### Net spin moments per atom of crystals of space group P-6m2

The table lists the net spin moments per atom of 11 crystals of space group P-6m2, calculated with WC in FLEUR MaX-R8.1. The geometries come from an earlier relaxation with PBEsol. Unlike the other columns, the mean atomic mass was not calculated but taken from the formula.

```
crystal       mean atomic mass (u)  net moment per atom (μB)
Mn4HgPb                     104.59                     0.031
Ti4Ta2CrAlC4                 56.70                     0.209
CoCu3                        62.39                     0.373
LaFeNi4                      71.59                     0.639
Cr2Co2SiGe                   53.76                     0.643
CoIr                        125.58                     0.817
YGaFe3Bi                     89.19                     0.859
ZrMn6Al3As3                  55.89                     0.875
CoRh                         80.92                     0.948
Co3Cu                        60.09                     1.160
Co6NiPt                      75.92                     1.359
```

The largest net spin moment per atom in the table belongs to Co6NiPt, at 1.359 μB, and the smallest net spin moment per atom to Mn4HgPb, at 0.031 μB. The mean atomic mass does not follow the net spin moment per atom in any clear way here. Averaged over the 6 crystals that contain cobalt, the net spin moment per atom is 0.883 μB, against 0.523 μB for the rest.